# Computed surface energy and band gap for a set of films that contain hydrogen

For 12 films that contain hydrogen, the surface energy and band gap were calculated with PBE using FLEUR MaX-R8.1, and the results are collected in the following table.

| crystal | crystal structure | film | surface energy (J/m²) | band gap (eV) |
|---|---|---|---|---|
| ZrHfH4(010) | C2/m | 7.0 Å | 1.79 | 0.0 |
| TiH2(111) | fluorite | 15.3 Å | 1.29 | 0.0 |
| NiH(110) | rock salt | 21.1 Å | 1.58 | 0.0 |
| VMoH(010) | Cm | 7.9 Å | 2.60 | 0.0 |
| ZrH(101) | P4_2/mmc | 8.2 Å | 1.52 | 0.0 |
| LaH3(110) | Fm-3m | 9.8 Å | 0.76 | 0.8 |
| BaSrH4(101) | P4/mmm | 10.6 Å | 0.26 | 1.5 |
| Sr2H3I(11-20) | P-3m1 | 10.6 Å | 0.39 | 2.4 |
| CaMgH4(100) | P2_1/m | 11.5 Å | 0.71 | 2.6 |
| NaH(110) | rock salt | 3.4 Å | 0.40 | 2.9 |
| MgH2(100) | rutile | 13.5 Å | 0.54 | 3.4 |
| Na3HF2(001) | C2/m | 12.7 Å | 0.35 | 4.1 |

Sorting the crystals by band gap reveals a general tendency for the surface energy to be lower where the band gap is larger. The trend does not hold for every pair. For MgH2(100) the band gap is 3.4 eV, larger than the 1.5 eV of BaSrH4(101), but the surface energy of MgH2(100) is 0.54 J/m², which is higher than the 0.26 J/m² found for BaSrH4(101).